### Density and volume per atom across crystals that contain lead

This screening covered 14 crystals that contain lead. Their density and volume per atom were computed with PET-OMat-S in UPET 0.3.1 and are collected in the table. Keep in mind that the mean atomic mass is taken from the formula and is not an output of the calculations.

```
crystal     structure  mean atomic mass (u)  density (g/cm³)  volume per atom (Å³)
Cr6GaPb          Pm-3                 73.61             9.17                13.330
GePb            I-4m2                139.91             8.84                26.291
GePb2C             Cm                124.76             8.46                24.488
LaZrGa2Pb2       Amm2                130.66             8.42                25.766
BaSn2PbO6       I-42m                 67.79             7.83                14.369
Sn2PbC3          P3m1                 80.11             7.72                17.240
SiPbC2         P6_3mc                 64.83             7.48                14.386
Sr2PbO4          Pbam                 63.78             6.53                16.230
SiGePbC           R3m                 79.98             6.49                20.451
Ge2SnPb         P-4m2                117.79             6.16                31.770
Ge6SnPb          P3m1                 95.21             5.78                27.344
Si2Ge3Pb           Cm                 80.21             5.29                25.172
Si4Ge5Pb           Cm                 68.27             4.76                23.828
Sr3Li4PbN4      I-42m                 46.15             4.27                17.948
```

Crystals with a larger volume per atom tend to have a higher mean atomic mass as well, though not without exceptions. Sr3Li4PbN4 goes against the trend when set beside Cr6GaPb. Its volume per atom is larger, 17.948 Å³ against 13.330 Å³, while its mean atomic mass is lower, 46.15 u against 73.61 u. Cr6GaPb and Ge2SnPb mark the lower and upper limits of the volume per atom, with 13.330 Å³ and 31.770 Å³ respectively. Among the crystals that contain germanium, 7 in number, the mean volume per atom is 25.621 Å³, against 17.038 Å³ among the others.